The table lists the formation energy, density and minimum direct gap of 8 crystals that contain nitrogen, which we calculate with optB88-vdW in CP2K 2026.2. Unlike the other columns, the mean atomic mass follows directly from the formula.

| crystal | mean atomic mass (u) | formation energy (eV/atom) | density (g/cm³) | minimum direct gap (eV) |
|---|---|---|---|---|
| LuGaN2 (R-3m) | 68 | −1.0626 | 9.686 | 1.54 |
| YGa2N3 (Immm) | 45 | −0.7094 | 6.406 | 0.68 |
| AlGaIn2N4 (Pm) | 48 | −0.5797 | 5.853 | 0.74 |
| InAlN2 (P3m1) | 42 | −0.7678 | 5.284 | 0.86 |
| AlInB2N4 (P3m1) | 27 | −0.5569 | 4.801 | 0.65 |
| YScAl2N4 (P2/m) | 30 | −1.6184 | 4.691 | 0.80 |
| Sc2GaB3N6 (Cm) | 23 | −0.9991 | 3.708 | 1.17 |
| AlBN2 (Cmm2) | 16 | −0.9984 | 2.285 | 2.57 |

Sorting the rows by density shows that the mean atomic mass mostly grows along with it, so a higher density tends to mean a higher mean atomic mass. YGa2N3 and AlGaIn2N4 go against this tendency: YGa2N3 has the higher density (6.406 g/cm³ against 5.853 g/cm³), yet its mean atomic mass is lower, 45 u against 48 u. Although the atoms of AlGaIn2N4 are heavier, it is the less dense of the two because they take up more room, with a volume per atom of 13.6 Å³ against 11.7 Å³ for YGa2N3. The density ranges from 2.285 g/cm³ for AlBN2 to 9.686 g/cm³ for LuGaN2. Whether all of these crystals can be made lies outside what such calculations show, and some are known only on paper.